PBE0 calculations in PySCF give the minimum direct gaps of the 8 crystals that contain germanium listed here. All structures had first been relaxed, using PBE. The mean atomic mass follows directly from each formula.

| crystal | mean atomic mass (u) | minimum direct gap (eV) |
|---|---|---|
| GeSnO4 (F-43m) | 42.6 | 4.1 |
| GeO2 (rutile) | 34.9 | 3.5 |
| TiGeO4 (Cmmm) | 30.7 | 3.4 |
| SiGe (Pnma) | 50.4 | 1.5 |
| GePb3S4 (P4/mmm) | 102.8 | 1.3 |
| GeTe (rock salt) | 100.1 | 1.1 |
| GePb3Se4 (P4/mmm) | 126.3 | 1.1 |
| SiGeSn2 (R3m) | 84.5 | 0.8 |

- In most cases, the crystals with the larger minimum direct gap have the lower mean atomic mass.
- Compare GeSnO4 with TiGeO4: minimum direct gap 4.1 eV against 3.4 eV, mean atomic mass 42.6 u against 30.7 u. The minimum direct gap of GeSnO4 is larger, and still its mean atomic mass is higher.
- One more counterexample is given by GePb3S4 and SiGeSn2. The minimum direct gap of GePb3S4, 1.3 eV, is larger than the 0.8 eV of SiGeSn2, yet the mean atomic mass of GePb3S4, 102.8 u, is higher than the 84.5 u of SiGeSn2.
- The 3 crystals that contain oxygen have a mean minimum direct gap of 3.7 eV, the others one of 1.2 eV.